## Crystals of space group P-4m2: mean nearest-neighbour distance, formation energy and density of states near the Fermi level

For 8 crystals of space group P-4m2, mean nearest-neighbour distance, formation energy and density of states near the Fermi level were calculated with PBEsol using VASP. The results are tabulated below.

```
crystal,mean nearest-neighbour distance (Å),formation energy (eV/atom),DOS within 0.2 eV of the Fermi level (states/eV per atom)
LuMgAl3In3,3.010,-0.14,0.4
La2NiCuSb4,2.873,-0.77,0.4
HfNbSe4,2.628,-0.70,0.8
HfAlTlP2,2.627,-0.22,0.7
HfNbS4,2.488,-1.01,0.7
MnAl2ReSi2,2.474,-0.25,0.4
BiSbO4,2.180,-1.18,0.3
Cu2NF,1.930,-0.19,0.3
```

The highest formation energy is found for LuMgAl3In3 and the lowest formation energy for BiSbO4, at −0.14 eV/atom and −1.18 eV/atom. Across these crystals, the formation energy gives no clear indication of the mean nearest-neighbour distance. The 3 crystals that contain aluminium have a mean formation energy of −0.20 eV/atom, the others one of −0.77 eV/atom.